The table below lists density of states near the Fermi level, distance to the site's neighbours, change in volume per atom and substitution energy for 8 indium-doped crystals. All values are calculated, using PBEsol in the unnamed plane-wave code.

```
crystal	crystal structure	defect	DOS within 0.4 eV of the Fermi level (states/eV per atom)	mean distance to neighbours (Å)	change in volume (%)	substitution energy (eV)
Ti2SiGe	Pmmm	In-doped, cell of 32 atoms	0.6	2.85	1.770	1.227
LaPt2Si2	Cmme	In-doped, cell of 30 atoms	0.5	2.71	2.387	0.991
Co	fcc	In-doped, cell of 27 atoms	1.1	2.56	2.817	0.750
Mo3Sn	Pm-3n	In-doped, cell of 32 atoms	0.6	2.83	-0.040	0.419
ScAgSn	P-62m	In-doped, cell of 27 atoms	0.3	2.85	-0.084	0.377
Ge9Sn	R3m	In-doped, cell of 40 atoms	0.1	2.57	-0.308	0.207
Ag4SnBi	F-43m	In-doped, cell of 24 atoms	0.3	3.27	-1.171	-0.099
Ag5HgSn2	Pm	In-doped, cell of 32 atoms	0.3	2.98	-0.377	-0.198
```

If you sort by change in volume per atom, the substitution energy mostly rises along with it. A larger change in volume per atom tends to mean a higher substitution energy. The trend breaks for In-doped Co and In-doped Ti2SiGe. Their changes in volume per atom are 2.817 % and 1.770 %, their substitution energies 0.750 eV and 1.227 eV. So In-doped Co has the larger change in volume per atom but a lower substitution energy. The mean substitution energy is 0.141 eV for the 5 crystals that contain tin. For all others it is 0.989 eV. These are neutral defects. Their energies count atoms as exchanged with the pure elements.